### Mean nearest-neighbour distance, minimum optical phonon frequency and maximum zone-centre phonon frequency without LO shift calculated for crystals that contain mercury

For 9 crystals that contain mercury, we calculated the mean nearest-neighbour distance, minimum optical phonon frequency and maximum zone-centre phonon frequency without LO shift with PET-OMat-S, using UPET. The results are collected in the table below.

\begin{tabular}{lrrrr}
\hline
crystal & structure & mean nearest-neighbour distance (Å) & min. optical phonon at Γ (cm⁻¹) & max. phonon at Γ, no LO shift (cm⁻¹) \\
\hline
Hg5Te4Se & Imm2 & 2.81 & 19 & 146.16 \\
HfHg2 & cubic Laves & 3.01 & -60 & 207.41 \\
HgPbSeS & P3m1 & 2.72 & 17 & 223.25 \\
Hg5Te2S3 & I-4m2 & 2.69 & 16 & 225.32 \\
Hg6TeS5 & P3m1 & 2.61 & 16 & 267.16 \\
Zn4Hg2SeS5 & P3m1 & 2.41 & 17 & 321.55 \\
MgCdHgS3 & P3m1 & 2.52 & 30 & 335.73 \\
MnAl4HgSe8 & F-43m & 2.57 & 55 & 345.87 \\
Mg2ZnHgS4 & Cm & 2.43 & 38 & 346.74 \\
\hline
\end{tabular}

- A higher maximum zone-centre phonon frequency without LO shift is mostly accompanied by a higher minimum optical phonon frequency in this set, though not in every case.
- An example that departs from the trend is Hg6TeS5. Its maximum zone-centre phonon frequency without LO shift of 267.16 cm⁻¹ lies above the 146.16 cm⁻¹ of Hg5Te4Se, yet its minimum optical phonon frequency is lower: 16 cm⁻¹ against 19 cm⁻¹.
- Of all entries, MnAl4HgSe8 shows the highest minimum optical phonon frequency and HfHg2 the lowest, at 55 cm⁻¹ and −60 cm⁻¹ respectively.

In the phonon table, a negative frequency denotes an imaginary mode, which indicates that the structure is not stable in this form.